In this exercise we work with 7 crystals of space group Cmmm that contain germanium, whose band gap, density and lattice parameter c were computed at the PBE+D3(BJ) level in VASP.

| crystal | band gap (eV) | density (g/cm³) | c (Å) |
|---|---|---|---|
| SiGeN2F2 | 1.313 | 4.5 | 2.83 |
| SiGeO4 | 2.739 | 5.2 | 2.80 |
| GeSnO4 | 0.734 | 6.4 | 3.08 |
| Co3Ni2Si3Ge2 | 0.000 | 7.3 | 2.73 |
| Ni2Ru3Si3Ge2 | 0.000 | 8.7 | 2.90 |
| Ni2Pt3Si3Ge2 | 0.000 | 10.6 | 2.70 |
| Ni2Ir3Si3Ge2 | 0.000 | 11.2 | 2.83 |

Reading down the column, Ni2Ir3Si3Ge2 has the highest density, 11.2 g/cm³, and SiGeN2F2 the lowest, 4.5 g/cm³. As a rule, though not without exceptions, a larger band gap goes with a lower density in this table.

Compare SiGeO4 with SiGeN2F2. With 2.739 eV against 1.313 eV, SiGeO4 has the larger band gap, and still its density is higher: 5.2 g/cm³ against 4.5 g/cm³. Among the crystals, 4 contain nickel. Their mean density is 9.4 g/cm³, while that of the others is 5.4 g/cm³. With PBE+D3(BJ), calculated band gaps usually come out smaller than the measured values.